### Computed values for crystals that contain silver: mean nearest-neighbour distance, Poisson's ratio, Young's modulus and transverse speed of sound

The table below lists the calculated mean nearest-neighbour distance, Poisson's ratio, Young's modulus and transverse speed of sound of 9 crystals that contain silver, obtained with PBE in VASP 6.6.1.

| crystal | structure | mean nearest-neighbour distance (Å) | Poisson's ratio | Young's modulus (GPa) | transverse speed of sound (km/s) |
|---|---|---|---|---|---|
| TaNbAg2O6 | R3 | 2.033 | 0.3811 | 98 | 2.1 |
| AlCoAgPt | P4mm | 2.576 | 0.3894 | 87 | 1.7 |
| Ag3Au | Cu3Au type | 2.930 | 0.3741 | 77 | 1.5 |
| LiMg2Ag | Heusler | 2.892 | 0.2616 | 65 | 2.7 |
| LiMg2Ag3 | P-3m1 | 2.824 | 0.3521 | 50 | 1.8 |
| Na4Ag2SbAs | Amm2 | 2.867 | 0.2669 | 37 | 1.9 |
| Na3Li4AgS4 | P-43m | 2.653 | 0.3457 | 34 | 2.3 |
| LiAgCl2 | P4/mmm | 2.733 | 0.3673 | 30 | 1.7 |
| KAgSnF6 | F-43m | 2.183 | 0.3936 | 22 | 1.5 |

The largest mean nearest-neighbour distance in the table belongs to Ag3Au (2.930 Å), and the smallest to TaNbAg2O6 (2.033 Å). Looking down the table, the crystals with a higher Poisson's ratio mostly show a smaller mean nearest-neighbour distance. Ag3Au does not fit this tendency: its Poisson's ratio is higher than that of Na3Li4AgS4 (0.3741 against 0.3457), yet its mean nearest-neighbour distance is larger (2.930 Å against 2.653 Å).